For 20 crystals of space group C2/m, the density and volume per atom were calculated with PBEsol, using VASP 6.6.1, and are collected in the table. The mean atomic mass is not a calculated result. It follows directly from the chemical formula.

| crystal | density (g/cm³) | volume per atom (Å³) | mean atomic mass (u) |
|---|---|---|---|
| Ca6Si2SO | 2.4 | 23.67 | 34.5 |
| LiVPO5 | 2.6 | 13.30 | 21.1 |
| CaMgSe2 | 3.4 | 27.51 | 55.6 |
| Al5Cu | 3.6 | 15.25 | 33.1 |
| Ti2NiS4 | 4.4 | 15.29 | 40.4 |
| CaZrMn4Si4 | 5.2 | 14.66 | 46.3 |
| LiCo2CuO4 | 5.4 | 9.70 | 31.5 |
| Li2IrO3 | 5.5 | 12.73 | 42.3 |
| Ge3SnTe2Se2 | 6.3 | 24.82 | 93.7 |
| CsYNi4As4 | 6.3 | 20.00 | 75.6 |
| La8TeSe2SO8 | 6.3 | 20.36 | 77.8 |
| Ba2Ni5Ge4 | 7.0 | 18.55 | 78.1 |
| TaNb3P4 | 7.6 | 15.91 | 72.9 |
| Zr2HfTi3N6 | 7.7 | 10.55 | 49.0 |
| YHf | 8.7 | 25.38 | 133.7 |
| Ag3Mo5 | 10.5 | 15.82 | 100.4 |
| ZrNbW2C4 | 11.3 | 10.97 | 75.0 |
| Ta2NbC3 | 12.4 | 10.98 | 81.8 |
| ZrTa3C2 | 12.8 | 14.23 | 109.7 |
| AgAu6 | 18.1 | 16.93 | 184.2 |

At the top of the range in density stands AgAu6 with 18.1 g/cm³. At the bottom stands Ca6Si2SO with 2.4 g/cm³. Crystals with a higher mean atomic mass mostly have a higher density as well.

Not all crystals follow this pattern. For Ge3SnTe2Se2, the mean atomic mass is 93.7 u and thus higher than the 75.0 u of ZrNbW2C4, while the density of Ge3SnTe2Se2 (6.3 g/cm³) is lower than that of ZrNbW2C4 (11.3 g/cm³). A volume per atom of 24.82 Å³ is found for Ge3SnTe2Se2, against 10.97 Å³ for ZrNbW2C4. Because density is mean atomic mass over volume per atom, this larger volume makes Ge3SnTe2Se2 the less dense of the two, even with its heavier atoms.